Here we turn to 11 crystals that contain ruthenium, whose basal-plane phonon-limited resistivity at 300 K and elastic constant C13 were calculated with PBEsol. All calculations were made in the unnamed code, and the table below sets out the results.

```
crystal	basal-plane phonon-limited resistivity at 300 K (μΩ cm)	C13 (GPa)
Ti3Al2RuN2 (P3m1)	80	103
Zr2RuB (P6_3/mmc)	62	138
Al6Ru (R-3)	20	68
NbCo2Ru (P4/mmm)	18	200
NbAl2Ru3 (P-3m1)	17	163
CuRu3 (P4/mmm)	15	225
RuMoGe (P-6m2)	13	96
AgIrRuMo (P3m1)	12	135
NiRhRu2 (P3m1)	11	176
Ti3Ru2 (I4/mmm)	8	118
Al3AuRu2 (P4/mmm)	6	116
```

The basal-plane phonon-limited resistivity at 300 K and the elastic constant C13 do not appear to be related in any clear way for these crystals. The elastic constant C13 spans a range from 68 GPa for Al6Ru up to 225 GPa for CuRu3. If we separate the 4 crystals that contain aluminium from the rest, the mean elastic constant C13 is 112 GPa in the first group and 155 GPa in the second.